Crystals that contain selenium compared by minimum direct gaps

Calculated values only: minimum direct gaps of 10 crystals that contain selenium, obtained with CP2K at the LDA level. All calculations start from structures relaxed with r2SCAN+rVV10. Mean atomic masses come from the formulas, not from the calculations.

| crystal | minimum direct gap (eV) | mean atomic mass (u) |
|---|---|---|
| Bi3SbTe5Se (Cm) | 0.223 | 146.6 |
| Pb4TeSeS2 (Pm) | 0.475 | 137.4 |
| ZnPbSe2 (P-6m2) | 0.412 | 107.6 |
| MoSe2 (P6_3/mmc) | 1.419 | 84.6 |
| MoSe2 (R3m) | 1.492 | 84.6 |
| MoSe2 (P-6m2) | 1.437 | 84.6 |
| Pb3SeO6 (Cmcm) | 1.964 | 79.7 |
| GeSnSeS (Pm) | 0.930 | 75.6 |
| Ge4TeSeS2 (Pm) | 0.855 | 70.2 |
| NiPSe3 (R-3) | 0.386 | 65.3 |

Here the minimum direct gap gives no useful hint about the mean atomic mass. At 1.964 eV, the minimum direct gap of Pb3SeO6 is the largest in the set, while Bi3SbTe5Se sits at the bottom with 0.223 eV.